## Computed band gaps for crystals of space group R-3 that contain oxygen

For 15 crystals of space group R-3 that contain oxygen, we calculate the band gaps with mBJ, running the calculations in VASP, and collect the results in the table below. We take the structures as relaxed with PBE and do not relax them again. The formula alone fixes the mean atomic mass, so this column is not a computed result.

| crystal | band gap (eV) | mean atomic mass (u) |
|---|---|---|
| NaLiN2O6 | 5.08 | 15 |
| Li16Ta2N8O | 4.65 | 22 |
| MgZrB2O6 | 5.29 | 23 |
| ScAlO3 | 5.57 | 24 |
| MgTiO3 | 4.50 | 24 |
| CaTiO3 | 4.58 | 27 |
| LiNbO3 | 4.68 | 30 |
| Na6CuAgO4 | 2.91 | 31 |
| MgSnO3 | 4.17 | 38 |
| GePbB2O6 | 5.13 | 40 |
| MnSnO3 | 1.63 | 44 |
| Na2TaSbO6 | 3.86 | 44 |
| AgSbO3 | 1.36 | 56 |
| CdSnO3 | 2.82 | 56 |
| TlSbO3 | 3.28 | 75 |

Where the mean atomic mass is higher, the band gap tends to be smaller. Compare GePbB2O6 with MgTiO3. The mean atomic mass is higher for GePbB2O6, 40 u against 24 u, and still the band gap of GePbB2O6 is larger: 5.13 eV against 4.50 eV. Among the crystals, 3 contain antimony. Their mean band gap is 2.83 eV, against 4.25 eV for all the others.